### Lattice parameter b and volume per atom for a set of crystals of space group P2/m that contain selenium

Each of the 9 crystals of space group P2/m that contain selenium below was calculated with PBE+D3(BJ) in GPAW 26.7.0, and the table gives the resulting lattice parameter b and volume per atom.

```
crystal     b (Å)  volume per atom (Å³)
Bi2Te2Se    4.301                31.755
HfSn3Se8    3.800                25.341
BiSbTe2Se   4.237                30.561
VInSe4      3.491                22.002
Al4Te3Se3   3.762                23.986
ZrTiSn2Se8  3.702                24.177
GeSnSe4     3.722                23.741
ScNbSe4     3.571                22.144
VAlSe4      3.396                20.205
```

No crystal here has a lattice parameter b above that of Bi2Te2Se, which is 4.301 Å, and none has one below that of VAlSe4, which is 3.396 Å. In most cases a crystal whose lattice parameter b is larger than another's also has a volume per atom that is larger. Compare Al4Te3Se3 and ZrTiSn2Se8: the lattice parameter b is 3.762 Å for Al4Te3Se3 and 3.702 Å for ZrTiSn2Se8, while the volume per atom is 23.986 Å³ and 24.177 Å³. So here the larger lattice parameter b goes with the smaller volume per atom.